For this exercise, the band gap and mean nearest-neighbour distance of 16 crystals of space group C2/m that contain sulfur were calculated with PBE+D3(BJ), using GPAW, and collected in the table below.

| crystal | band gap (eV) | mean nearest-neighbour distance (Å) |
|---|---|---|
| As2Te2S | 0.15 | 2.626 |
| ZrSn2S6 | 0.46 | 2.562 |
| ZrSnS4 | 0.00 | 2.556 |
| HfSnS4 | 0.00 | 2.551 |
| ZrHf2S6 | 0.76 | 2.542 |
| ZrPtSe2S2 | 0.00 | 2.493 |
| NbSnS4 | 0.00 | 2.490 |
| Hf2TiS6 | 0.30 | 2.476 |
| TaPtSe2S2 | 0.00 | 2.475 |
| W2Se3S | 0.81 | 2.469 |
| TiSnS4 | 0.00 | 2.467 |
| SbSeS | 0.61 | 2.459 |
| NbWSeS3 | 0.00 | 2.441 |
| ReMoSe2S2 | 0.00 | 2.426 |
| VWS4 | 0.00 | 2.359 |
| ZnPS3 | 2.05 | 2.141 |

In this set, the mean nearest-neighbour distance ranged from 2.141 Å for ZnPS3 to 2.626 Å for As2Te2S. Sorting the crystals by mean nearest-neighbour distance left their band gap values in no recognisable order. Along the series TiSnS4 2.467 Å, ZrSnS4 2.556 Å, HfSnS4 2.551 Å, where one element moved down its group, the mean nearest-neighbour distance showed no steady trend.